The table lists the density of states near the Fermi level and defect formation energy of 20 point defects in crystals that contain molybdenum, calculated with PBEsol in VASP 6.6.1.

| crystal | crystal structure | defect | DOS within 0.4 eV of the Fermi level (states/eV per atom) | defect formation energy (eV) |
|---|---|---|---|---|
| TaWMoN3 | R3 | Mo-on-Ta antisite, cell of 24 atoms | 0.5 | 1.6 |
| Hf3MoC4 | R-3m | Mo-on-Hf antisite (site 1 of 2), cell of 32 atoms | 0.3 | 2.2 |
| CoMo15 | Pm-3m | Mo vacancy (site 2 of 4), cell of 31 atoms | 0.9 | 3.1 |
| WMoB | P3m1 | W-on-Mo antisite, cell of 27 atoms | 0.4 | 0.0 |
| PtMoO4 | Cmmm | Mo-on-Pt antisite, cell of 24 atoms | 0.5 | −3.5 |
| Nb3MoN4 | Pmm2 | Mo vacancy, cell of 31 atoms | 0.2 | 1.4 |
| CrMoC2 | P-3m1 | Cr vacancy, cell of 35 atoms | 0.5 | 5.8 |
| TiTaAl12Mo2 | I4/mmm | Ta-on-Mo antisite, cell of 32 atoms | 0.3 | −0.2 |
| MoSiC2 | P-4m2 | Si-on-C antisite, cell of 32 atoms | 0.5 | 0.3 |
| W2MoSi5Ge | I4mm | Mo-on-Si antisite (site 3 of 5), cell of 36 atoms | 0.3 | 3.5 |
| IrMoO5 | Amm2 | Ir vacancy, cell of 27 atoms | 0.3 | 2.2 |
| Al10WMo | P312 | Al vacancy (site 4 of 5), cell of 35 atoms | 0.3 | 2.0 |
| Ru6WMo | P-6m2 | Ru vacancy (site 2 of 2), cell of 23 atoms | 1.0 | 3.0 |
| AlPtMo6 | Pm-3 | Mo vacancy, cell of 31 atoms | 0.8 | 3.2 |
| NbMoC2 | P-3m1 | Nb-on-Mo antisite, cell of 36 atoms | 0.6 | −0.5 |
| Mg14GaMo | Amm2 | H interstitial, cell of 33 atoms | 0.5 | −0.5 |
| Ti5Ir6Mo | Pm | Ir vacancy (site 4 of 6), cell of 23 atoms | 0.7 | 2.4 |
| WMo3 | P4/mmm | H interstitial, cell of 33 atoms | 0.6 | 0.6 |
| Ti3Al8Mo | Imm2 | C interstitial, cell of 25 atoms | 0.5 | 0.1 |
| WMo4C5 | Amm2 | W-on-Mo antisite (site 1 of 2), cell of 30 atoms | 0.2 | 0.0 |

In this table, the density of states near the Fermi level and the defect formation energy show no clear connection. No crystal in the table exceeds the defect formation energy of the Cr vacancy in CrMoC2 (5.8 eV), and none falls below that of the Mo-on-Pt antisite in PtMoO4 (−3.5 eV).

The defects are neutral, and their energies refer to atoms exchanged with the pure elements.